Distance to the site's neighbours and substitution energy of aluminium-doped crystals

SevenNet calculations at the SevenNet-l3i5+D3(BJ) level were carried out for 14 aluminium-doped crystals, and the resulting distance to the site's neighbours and substitution energy are tabulated below.

\begin{tabular}{lrrrr}
\hline
crystal & crystal structure & defect & mean distance to neighbours (Å) & substitution energy (eV) \\
\hline
ZrHfGe2O8 & I-4m2 & Al-doped, cell of 36 atoms & 1.761 & -1.4 \\
MgZn3O4 & I-42m & Al-doped, cell of 32 atoms & 1.803 & -3.0 \\
ZnBeO2 & I-42d & Al-doped, cell of 32 atoms & 1.831 & -1.9 \\
La2MgGeO6 & R-3 & Al-doped, cell of 40 atoms & 1.918 & -2.0 \\
Ga2InN3 & P6\_3mc & Al-doped, cell of 36 atoms & 1.933 & -1.7 \\
Si5SnC6 & Cm & Al-doped, cell of 48 atoms & 1.982 & -2.0 \\
ZnCdSeS & R3m & Al-doped, cell of 32 atoms & 2.331 & -0.4 \\
Cd3SeS2 & P3m1 & Al-doped, cell of 36 atoms & 2.412 & -0.9 \\
Ge & P6\_3/mmc & Al-doped, cell of 36 atoms & 2.476 & 0.3 \\
InSe & P6\_3/mmc & Al-doped, cell of 32 atoms & 2.509 & -0.3 \\
PtSeS & P3m1 & Al-doped, cell of 24 atoms & 2.511 & -1.2 \\
CrSiTe3 & R-3 & Al-doped, cell of 30 atoms & 2.536 & -0.3 \\
GaCo3SnS2 & R-3m & Al-doped, cell of 28 atoms & 2.611 & -0.4 \\
CdPbI4 & R-3m & Al-doped, cell of 24 atoms & 2.829 & 0.3 \\
\hline
\end{tabular}

Where the distance to the site's neighbours is larger, the substitution energy is, as a rule, higher too. This tendency is not followed by Al-doped GaCo3SnS2 and Al-doped Ge. Although Al-doped GaCo3SnS2 has the larger distance to the site's neighbours (2.611 Å against 2.476 Å), its substitution energy is lower (−0.4 eV against 0.3 eV).

For Al-doped Si5SnC6 relative to Al-doped ZrHfGe2O8, too, the tendency is not observed. With 1.982 Å against 1.761 Å, the distance to the site's neighbours of Al-doped Si5SnC6 is larger, whereas its substitution energy of −2.0 eV is lower than the value of −1.4 eV found for Al-doped ZrHfGe2O8. Among the crystals listed, Al-doped CdPbI4 has the largest distance to the site's neighbours, at 2.829 Å, and Al-doped ZrHfGe2O8 the smallest, at 1.761 Å. A close match in the distance to the site's neighbours is found between Al-doped Ge and Al-doped PtSeS (2.476 Å and 2.511 Å). Their substitution energies, 0.3 eV and −1.2 eV, are clearly apart. A mean distance to the site's neighbours of 1.828 Å is found for the 4 crystals that contain oxygen, compared with 2.413 Å for the remainder.

Only neutral defects are considered, and the energies are stated for exchange of atoms with the pure elements.